The table lists the density of states near the Fermi level and surface energy of 7 films with (100) faces, all calculated with PBEsol in Quantum ESPRESSO.

\begin{tabular}{lrrrr}
\hline
crystal & crystal structure & film & DOS within 0.2 eV of the Fermi level (states/eV per atom) & surface energy (J/m²) \\
\hline
In4Au(100) & C2/m & 6.1 Å & 0.48 & 0.521 \\
Ca3Au(100) & Pnma & 3.9 Å & 0.68 & 0.596 \\
TiRuO4(100) & P-42\_1m & 9.3 Å & 0.69 & 1.333 \\
Ni6SiSe2(100) & I4mm & 5.3 Å & 0.91 & 1.556 \\
PdIrGe(100) & P4/nmm & 9.6 Å & 0.60 & 1.623 \\
PdSi(100) & Pnma & 13.9 Å & 0.38 & 1.822 \\
WMoC(100) & Pca2\_1 & 9.0 Å & 0.62 & 3.449 \\
\hline
\end{tabular}

For these crystals, there is no evident connection between the surface energy and the density of states near the Fermi level. At 0.91 states/eV per atom, the density of states near the Fermi level of Ni6SiSe2(100) is the highest in the table. At the other end stands PdSi(100), whose density of states near the Fermi level of 0.38 states/eV per atom is the lowest.